### Data brief: minimum direct gaps of crystals that contain nitrogen

Using rev-vdW-DF2 in VASP 6.6.1, the minimum direct gaps were calculated for 8 crystals that contain nitrogen, and the results are tabulated below. Before the calculations, the structures were relaxed using LDA. Mean atomic masses are taken from the formulae, not from the calculations.

| crystal | structure | mean atomic mass (u) | minimum direct gap (eV) |
|---|---|---|---|
| Zr3N4 | Fd-3m | 47.10 | 0.7 |
| Hf3N4 | Fd-3m | 84.50 | 1.0 |
| Sc3In2N5 | Immm | 43.45 | 1.1 |
| Ge3N4 | Fd-3m | 39.13 | 2.3 |
| TiSi5N8 | I-4 | 21.45 | 2.8 |
| ZrSi5N8 | I-4 | 24.55 | 3.5 |
| HfSi5N8 | I-4 | 30.78 | 3.6 |
| Si5GeN8 | I-4 | 23.22 | 4.0 |

Of all the entries, Si5GeN8 has the largest minimum direct gap, at 4.0 eV. The smallest minimum direct gap, 0.7 eV, is found for Zr3N4. On the whole, the mean atomic mass falls as the minimum direct gap rises. For HfSi5N8 and TiSi5N8 the order is different: HfSi5N8 has the larger minimum direct gap (3.6 eV versus 2.8 eV), while its mean atomic mass (30.78 u) is higher than that of TiSi5N8 (21.45 u). Down one group of the periodic table, the minimum direct gap increases step by step: TiSi5N8 2.8 eV, ZrSi5N8 3.5 eV, HfSi5N8 3.6 eV.